**Crystals of two elements and their calculated mean nearest-neighbour distance and density**

Below are the mean nearest-neighbour distance and density of 10 crystals of two elements. They were calculated with PET-OMAD-S+D3(BJ). The program was UPET 0.3.1. The formula of each crystal gives its mean atomic mass. No calculation is involved in that value.

| crystal | structure | mean nearest-neighbour distance (Å) | mean atomic mass (u) | density (g/cm³) |
|---|---|---|---|---|
| BN | wurtzite | 1.553 | 12.41 | 3.5 |
| AgO | I4_1/a | 2.046 | 61.93 | 8.1 |
| AlSb | wurtzite | 2.632 | 74.37 | 4.4 |
| TiO2 | rutile | 1.935 | 26.62 | 4.4 |
| Al2Fe | I4/mmm | 2.437 | 36.60 | 5.0 |
| SnC3 | P-4m2 | 1.781 | 38.69 | 6.4 |
| SnO2 | P6_222 | 1.928 | 50.24 | 3.8 |
| BN | zinc blende | 1.555 | 12.41 | 3.6 |
| HC2 | P2_1/c | 1.203 | 8.34 | 1.5 |
| InAs | zinc blende | 2.611 | 94.87 | 5.8 |

As a rule, a larger mean nearest-neighbour distance goes with a higher mean atomic mass in this table. TiO2 and SnC3 go against this tendency. The mean nearest-neighbour distance of TiO2 is larger, at 1.935 Å against 1.781 Å. Yet its mean atomic mass is lower, at 26.62 u against 38.69 u.